The numbers below are calculated, not measured: net spin moment per atom and density of states near the Fermi level for 13 crystals of three elements, obtained with vdW-DF-cx in VASP. The crystal structures were relaxed beforehand with PBE, not with the method used for these values. The mean atomic mass column needs no calculation at all, since the formula fixes it.

```
crystal  structure  net moment per atom (μB)  mean atomic mass (u)  DOS within 0.2 eV of the Fermi level (states/eV per atom)
Fe7CoN2     P4/mmm                     1.851                  47.8                                                      1.121
MnFe7N2     P4/mmm                     2.005                  47.4                                                      1.097
Fe7NiN2     P4/mmm                     1.769                  47.8                                                      1.016
Al2FeCo     Pmc2_1                     0.553                  42.2                                                      0.876
Ga2FeCo     Pmc2_1                     0.669                  63.6                                                      0.855
Fe2NiCu     P4/mmm                     1.487                  58.5                                                      0.805
VMnP2        P-3m1                     0.382                  42.0                                                      0.753
MgCuO2          Cm                     0.236                  30.0                                                      0.730
FeCoB2      Pmc2_1                     0.270                  34.1                                                      0.584
NbMnP2       P-3m1                     0.464                  52.4                                                      0.582
Al2CoCu     P4/mmm                     0.094                  44.1                                                      0.433
WMoO5         Amm2                     0.124                  51.4                                                      0.360
CrGeTe2       Pnnm                     1.000                  95.0                                                      0.266
```

Net spin moment per atom and density of states near the Fermi level broadly move in the same direction in this set: a larger net spin moment per atom tends to come with a higher density of states near the Fermi level. CrGeTe2 and MgCuO2 go against the trend. The net spin moment per atom is larger for CrGeTe2 (1.000 μB versus 0.236 μB), but the density of states near the Fermi level of CrGeTe2 (0.266 states/eV per atom) is lower than that of MgCuO2 (0.730 states/eV per atom). The net spin moment per atom ranges from 0.094 μB for Al2CoCu up to 2.005 μB for MnFe7N2.